# Computed net spin moment per atom, mean nearest-neighbour distance and surface energy for a set of films with (10-10) faces

Each of the 6 films with (10-10) faces in the table has its net spin moment per atom, mean nearest-neighbour distance and surface energy from a calculation with PBEsol, run in the unnamed code.

| crystal | crystal structure | film | net moment per atom (μB) | mean nearest-neighbour distance (Å) | surface energy (J/m²) |
|---|---|---|---|---|---|
| MnAl2Si(10-10) | P6_3/mmc | 10.3 Å | 0.2 | 2.4442 | 2.34 |
| FeNi(10-10) | R-3m | 5.7 Å | 1.7 | 2.4126 | 2.70 |
| Co(10-10) | hcp | 10.6 Å | 1.6 | 2.4126 | 2.70 |
| MgCo2(10-10) | P6_3/mmc | 4.1 Å | 1.0 | 2.4109 | 1.85 |
| Mn2P(10-10) | P-62m | 5.2 Å | 1.6 | 2.2681 | 2.36 |
| CrF3(10-10) | R-3c | 5.7 Å | 0.8 | 1.8124 | 1.12 |

The largest net spin moment per atom belongs to FeNi(10-10) (1.7 μB), the smallest net spin moment per atom to MnAl2Si(10-10) (0.2 μB). There is a tendency for the net spin moment per atom to be larger in crystals whose surface energy is higher. The tendency does not hold for MnAl2Si(10-10) and MgCo2(10-10). The surface energy of MnAl2Si(10-10) is higher (2.34 J/m² against 1.85 J/m²), but its net spin moment per atom is smaller (0.2 μB against 1.0 μB). The surface energy hardly separates MnAl2Si(10-10) from Mn2P(10-10) (2.34 J/m² against 2.36 J/m²). Their net spin moments per atom, 0.2 μB and 1.6 μB, differ clearly.